**Density and volume per atom of crystals that contain arsenic**

In this example, 11 crystals that contain arsenic are compared. Their density and volume per atom were calculated with r2SCAN, using VASP. The mean atomic mass in the table is not a result of the calculations. It follows directly from the formula.

| crystal | density (g/cm³) | mean atomic mass (u) | volume per atom (Å³) |
|---|---|---|---|
| LaNi2As2 (I4/mmm) | 7.834 | 81.23 | 17.2 |
| Al2In2SbAs2P (Pm) | 4.632 | 73.27 | 26.3 |
| Na3MnAsCO7 (P2_1/m) | 3.342 | 24.83 | 12.3 |
| Ca4BiAs (I4mm) | 4.054 | 74.04 | 30.3 |
| Zn2SnPbSb2As2 (Fmm2) | 6.071 | 106.25 | 29.1 |
| Mg3AsN (Pm-3m) | 3.634 | 32.37 | 14.8 |
| GaAl3As4 (P-43m) | 4.093 | 56.29 | 22.8 |
| TaAsO4 (P-4m2) | 7.999 | 53.31 | 11.1 |
| Sc2AsP (P4/mmm) | 4.119 | 48.95 | 19.7 |
| VNiAs (half-Heusler) | 7.027 | 61.52 | 14.5 |
| B2SbAs (R3m) | 5.681 | 54.58 | 16.0 |

In general, the volume per atom tends to be larger where the mean atomic mass is higher. This is a tendency, not a strict rule. An exception to this tendency is formed by VNiAs and Sc2AsP. The mean atomic mass of VNiAs is higher (61.52 u against 48.95 u), yet its volume per atom (14.5 Å³) is smaller than that of Sc2AsP (19.7 Å³). A second case of this kind is given by LaNi2As2 and Al2In2SbAs2P. The mean atomic mass is 81.23 u for LaNi2As2 and 73.27 u for Al2In2SbAs2P, so it is higher for LaNi2As2. The volume per atom, however, is 17.2 Å³ for LaNi2As2 and 26.3 Å³ for Al2In2SbAs2P, which means that it is smaller for LaNi2As2. The volume per atom ranges from 11.1 Å³ for TaAsO4 to 30.3 Å³ for Ca4BiAs. It should be kept in mind that such calculations cannot tell whether every crystal listed here can actually be made. Some are known only from calculations.